Calculated density, formation energy and mean nearest-neighbour distance, crystals of space group P6_3/mmc

Runs in Quantum ESPRESSO with rev-vdW-DF2 gave the density, formation energy and mean nearest-neighbour distance of the 6 crystals of space group P6_3/mmc listed in the table.

| crystal | density (g/cm³) | formation energy (eV/atom) | mean nearest-neighbour distance (Å) |
|---|---|---|---|
| WSe2 | 9.17 | -0.554 | 2.5437 |
| HfS2 | 6.04 | -1.508 | 2.5690 |
| SnC | 5.23 | 1.296 | 2.0744 |
| BSb | 4.74 | 0.857 | 2.1498 |
| BAs | 3.88 | 0.420 | 1.9477 |
| BN | 2.30 | -1.356 | 1.4498 |

- In most cases, a crystal with a higher density also showed a larger mean nearest-neighbour distance.
- One case ran the other way: WSe2, with the higher density (9.17 g/cm³ against 6.04 g/cm³ for HfS2), had a mean nearest-neighbour distance of 2.5437 Å, smaller than the 2.5690 Å of HfS2.
- Mean density: 3.64 g/cm³ for the 3 crystals that contain boron, 6.81 g/cm³ for the others.
- The density ranged from 2.30 g/cm³ for BN up to 9.17 g/cm³ for WSe2.